This entry gives the calculated maximum atomic spin moments for 16 crystals of space group C2/m, obtained with r2SCAN in VASP 6.6.1. The crystal structures come from an earlier relaxation with a different method, PBE+U. The mean atomic mass does not come from the calculations. It follows from the formula.

<table>
<tr><th>crystal</th><th>max. spin moment of an atom (μB)</th><th>mean atomic mass (u)</th></tr>
<tr><td>Li3VCd2O6</td><td>0.00</td><td>32.7</td></tr>
<tr><td>Lu2Y3V2O12</td><td>0.52</td><td>47.9</td></tr>
<tr><td>K2Ti7V2O19</td><td>1.01</td><td>27.3</td></tr>
<tr><td>NaVOF3</td><td>1.08</td><td>24.5</td></tr>
<tr><td>Rb4V2NiO6</td><td>1.66</td><td>46.0</td></tr>
<tr><td>V7AgO12</td><td>1.92</td><td>32.8</td></tr>
<tr><td>Sr2HfCrO6</td><td>2.06</td><td>50.2</td></tr>
<tr><td>Li6Mn2O7</td><td>2.82</td><td>17.6</td></tr>
<tr><td>Ti9MnO20</td><td>2.85</td><td>26.9</td></tr>
<tr><td>Cs4Rb2Fe2O5</td><td>3.48</td><td>68.8</td></tr>
<tr><td>MgFe3Si2O8</td><td>3.62</td><td>26.9</td></tr>
<tr><td>Li3Cr2SbO6</td><td>3.66</td><td>28.5</td></tr>
<tr><td>CrFe2MoO8</td><td>3.75</td><td>32.3</td></tr>
<tr><td>Rb2KFeO3</td><td>3.89</td><td>44.8</td></tr>
<tr><td>MnFe4O8</td><td>4.42</td><td>31.3</td></tr>
<tr><td>Mn2Ag2TeO6</td><td>4.52</td><td>49.9</td></tr>
</table>

The maximum atomic spin moment ranges from 0.00 μB for Li3VCd2O6 to 4.52 μB for Mn2Ag2TeO6. The table reveals no clear link between the mean atomic mass and the maximum atomic spin moment.